Crystals of space group P-6m2: elastic constant C13, volume per atom and bulk modulus

Below are 15 crystals of space group P-6m2. The elastic constant C13, volume per atom and bulk modulus in the table come from SevenNet-0 calculations run in SevenNet.

| crystal | C13 (GPa) | volume per atom (Å³) | bulk modulus (GPa) |
|---|---|---|---|
| W3Mo2C5 | 271.6 | 10.524 | 380.45 |
| NbIr6Mo | 247.9 | 15.007 | 306.59 |
| TaW2C3 | 234.0 | 10.977 | 333.63 |
| NbRh6Mo | 200.4 | 14.720 | 244.29 |
| NbCo6Mo | 176.1 | 11.850 | 235.34 |
| VMo2N3 | 172.8 | 9.697 | 303.77 |
| YAlNi4 | 97.0 | 14.232 | 136.47 |
| Al5CuIr | 90.6 | 15.139 | 118.52 |
| In2CdSnO6 | 84.7 | 14.239 | 118.89 |
| Mg5HgO6 | 79.5 | 12.737 | 115.90 |
| Co3Cu | 79.3 | 11.075 | 171.57 |
| Ca2ZnO3 | 56.5 | 15.142 | 90.42 |
| ZrTaSe2 | 42.6 | 22.694 | 79.56 |
| FeCo9 | 37.1 | 10.850 | 111.28 |
| LiSc4Pb | 29.3 | 23.491 | 54.90 |

There is a tendency for the elastic constant C13 to be higher where the bulk modulus is higher. The trend breaks for Co3Cu and Al5CuIr. Although Co3Cu has the higher bulk modulus of the two (171.57 GPa and 118.52 GPa), its elastic constant C13 is lower, at 79.3 GPa against 90.6 GPa. The mean bulk modulus is 294.09 GPa among the 5 crystals that contain molybdenum and 133.11 GPa among the others. The series NbCo6Mo 235.34 GPa, NbRh6Mo 244.29 GPa, NbIr6Mo 306.59 GPa changes one element down a group, and the bulk modulus increases at every step.